## Point defects in crystals that contain nitrogen compared by maximum gap near the Fermi level and maximum atomic spin moment

The table lists maximum gap near the Fermi level and maximum atomic spin moment for 6 point defects in crystals that contain nitrogen, calculated with PBE+D3 in Quantum ESPRESSO. The calculations use structures relaxed previously with PBEsol.

```
crystal  crystal structure                                      defect  max. gap near the Fermi level (eV)  max. spin moment of an atom (μB)
Si2GeN4             P2_1/m                   O-doped, cell of 28 atoms                                 1.9                             0.123
Si3N4               P6_3/m            N interstitial, cell of 29 atoms                                 2.1                             0.200
Si2N2O              Cmc2_1           Cu interstitial, cell of 31 atoms                                 1.8                             0.191
GaAlN2                  Cm  Ga vacancy (site 1 of 3), cell of 23 atoms                                 1.6                             0.530
Li2SnN2              P-3m1            N interstitial, cell of 31 atoms                                 0.6                             0.217
Al3NO3                R-3m                 N vacancy, cell of 55 atoms                                 2.7                             0.088
```

In this table, a larger maximum atomic spin moment usually comes with a smaller maximum gap near the Fermi level. An exception: the N interstitial in Si3N4 has a larger maximum atomic spin moment than O-doped Si2GeN4 (0.200 μB against 0.123 μB), yet its maximum gap near the Fermi level is larger (2.1 eV against 1.9 eV). The maximum gap near the Fermi level ranges from 0.6 eV for the N interstitial in Li2SnN2 to 2.7 eV for the N vacancy in Al3NO3.